# The band gap and net spin moment per atom of sheets that contain manganese as calculated

Listed here are the band gap and net spin moment per atom of 6 sheets that contain manganese, each value calculated with PBE in GPAW 26.7.0. All calculations start from structures that I relaxed earlier with rev-vdW-DF2.

```
crystal,form,band gap (eV),net moment per atom (μB)
Mn2As3P2Cl3,2 layers,0.000,0.856
MnSiS3,single layer,0.000,0.482
MnPS3,single layer,0.000,1.000
MnSnCl6,2 layers,1.104,0.625
MnPtS4,2 layers,0.215,0.500
MnGeP2Se6,single layer,0.680,0.500
```

I split the table into the 3 crystals that contain sulfur and the others. The mean band gap is 0.072 eV for the first group and 0.595 eV for the second. There is no clear tendency linking the band gap with the net spin moment per atom among these crystals.